**Crystals that contain gallium: Young's modulus, bulk modulus and volume per atom**

For 11 crystals that contain gallium, the table gives the Young's modulus, bulk modulus and volume per atom as calculated with SevenNet-l3i5 in SevenNet.

```
crystal      structure  Young's modulus (GPa)  bulk modulus (GPa)  volume per atom (Å³)
ScAlGaInSe6         R3                  47.71                60.3                  23.7
Al3Ga3As5P          Cm                  81.62                65.0                  23.1
CaZn2Ga2        P4/nmm                  41.38                57.7                  19.5
ScGaP2O8           P-4                  33.76                18.6                  18.0
Zr2GaNi8Ag         R3m                 142.50               194.1                  13.2
Ga2CO             P3m1                 141.60               133.6                  12.8
Mg2GaIn3O8        R-3m                 152.59               136.8                  12.7
YScGaInN4         P2/m                 179.33               188.8                  12.4
Sc2GaInO6        P-6m2                 162.08               164.6                  12.4
AlGaAg2O4        P-3m1                 130.57               145.5                  12.0
Sc2GaN3          P-3m1                 208.07               190.6                  10.9
```

A higher bulk modulus mostly goes with a higher Young's modulus in this table. Against this tendency, Zr2GaNi8Ag has a higher bulk modulus than YScGaInN4 (194.1 GPa against 188.8 GPa) and still a lower Young's modulus (142.50 GPa against 179.33 GPa). For the bulk modulus, the extremes are Zr2GaNi8Ag at 194.1 GPa and ScGaP2O8 at 18.6 GPa.

Some of the crystals here exist only on paper, and calculations such as these do not reveal which of them can be made.